# Table of work function and density of states near the Fermi level for films that contain magnesium

This table covers 7 films that contain magnesium. For each, it gives the work function and density of states near the Fermi level. We calculated them with PBE+D3(BJ) in GPAW. The geometries come from an earlier relaxation with PBE.

```
crystal,crystal structure,film,work function (eV),DOS within 0.2 eV of the Fermi level (states/eV per atom)
MgIn3(100),I4/mmm,6.9 Å,4.0,0.56
Li3Mg2(100),C2/m,21.6 Å,3.6,0.50
MgIn(101),P4/mmm,13.1 Å,3.8,0.46
MgCd3(111),Cu3Au type,10.3 Å,3.9,0.45
MgCu2SnSe4(100),C2/m,6.3 Å,5.3,0.44
Mg2Sb3(11-20),P-3m1,7.2 Å,4.4,0.44
MgAlAg2(110),Heusler,9.2 Å,4.3,0.35
```

- The work function and the density of states near the Fermi level tend to move in opposite directions. A larger work function usually goes with a lower density of states near the Fermi level.
- An exception is MgIn3(100). Its work function of 4.0 eV is larger than the 3.8 eV of MgIn(101). Its density of states near the Fermi level of 0.56 states/eV per atom is higher than the 0.46 states/eV per atom of MgIn(101).
- Of all crystals here, MgIn3(100) has the highest density of states near the Fermi level, with 0.56 states/eV per atom. At the other end is MgAlAg2(110), with 0.35 states/eV per atom.